**Volume per atom and density of crystals of space group Pmmm that contain nickel**

This section reports the volume per atom and density of 12 crystals of space group Pmmm that contain nickel. The values were computed at the MACE-MPA-0 level using MACE.

\begin{tabular}{lrr}
\hline
crystal & volume per atom (Å³) & density (g/cm³) \\
\hline
FeNi5 & 11.1 & 8.7 \\
Fe2Ni5Cu & 11.3 & 8.6 \\
MnNi3 & 11.5 & 8.4 \\
CoNiSiGe & 11.7 & 7.8 \\
Al4CoNi3 & 11.9 & 6.0 \\
MnCoNiRu & 12.1 & 9.4 \\
FeCoNiPt & 12.6 & 12.1 \\
Fe2NiPt & 12.9 & 11.8 \\
CoNiPtW & 13.2 & 15.6 \\
NiRu3 & 13.3 & 11.3 \\
FeNiPdIr & 13.4 & 12.8 \\
FeCoNi2Pd2Pt2 & 13.6 & 12.8 \\
\hline
\end{tabular}

Where the density is higher, the volume per atom is mostly larger too. The tendency does not hold for FeNi5 and Al4CoNi3. Of the two, FeNi5 has the higher density, at 8.7 g/cm³ compared with 6.0 g/cm³. Its volume per atom, however, is smaller: 11.1 Å³ compared with 11.9 Å³. The density of a crystal is its mean atomic mass divided by its volume per atom. With the mass in u and the volume in Å³, multiplying this quotient by 1.6605 gives the density in g/cm³. Averaged over the 4 crystals that contain platinum, the density is 13.1 g/cm³. The remaining crystals average 9.1 g/cm³.